I ran PET-OMAD-S calculations in UPET for 8 crystals of three elements. The table gives their elastic constant C12 and density. The mean atomic mass column comes straight from the formula, not from any calculation.

| crystal | mean atomic mass (u) | C12 (GPa) | density (g/cm³) |
|---|---|---|---|
| Ga5Sb4As (R3m) | 91.1 | 32.63 | 5.533 |
| Ga4SiSn3 (I-42m) | 82.9 | 47.16 | 6.504 |
| Al4As3P (I-42m) | 45.5 | 54.30 | 3.394 |
| MgPdSb (half-Heusler) | 84.2 | 68.23 | 6.815 |
| Si3Sn2C3 (R3m) | 44.7 | 76.13 | 4.867 |
| Ga4In3N7 (R3m) | 51.5 | 99.42 | 6.519 |
| TaBeSi (P6_3/mmc) | 72.7 | 128.90 | 9.519 |
| AlCu2Ru (Heusler) | 63.8 | 187.85 | 8.492 |

The elastic constant C12 of AlCu2Ru is the highest here, 187.85 GPa. The elastic constant C12 of Ga5Sb4As is the lowest, 32.63 GPa. Crystals with a higher elastic constant C12 mostly have a higher density as well. It is a tendency, not a strict rule. Against this, Al4As3P has a higher elastic constant C12 than Ga5Sb4As (54.30 GPa against 32.63 GPa). Its density, 3.394 g/cm³, is lower than that of Ga5Sb4As, 5.533 g/cm³. Averaged over the 3 crystals that contain gallium, the elastic constant C12 is 59.74 GPa. For the rest it is 103.08 GPa.